The table below lists the longitudinal speed of sound and lattice parameter a of 7 crystals of space group I-4m2 that contain sulfur. All values were calculated with LDA in CP2K.

```
crystal	longitudinal speed of sound (km/s)	a (Å)
Zn2CdSeS2	4.7	3.92
Cd3SeS2	4.0	4.16
Cd5Se2S3	4.0	4.17
Hg5Se2S3	3.2	4.20
Mg3SeS2	5.6	4.06
Zn5TeSe2S2	4.7	3.95
Ga2CuPS2	5.8	3.74
```

The longitudinal speed of sound ranges from 3.2 km/s for Hg5Se2S3 to 5.8 km/s for Ga2CuPS2. The longitudinal speed of sound and the lattice parameter a tend to move in opposite directions. The tendency does not hold for Mg3SeS2 and Zn2CdSeS2. Of the two, Mg3SeS2 has the higher longitudinal speed of sound, at 5.6 km/s compared with 4.7 km/s. Its lattice parameter a, however, is larger: 4.06 Å compared with 3.92 Å.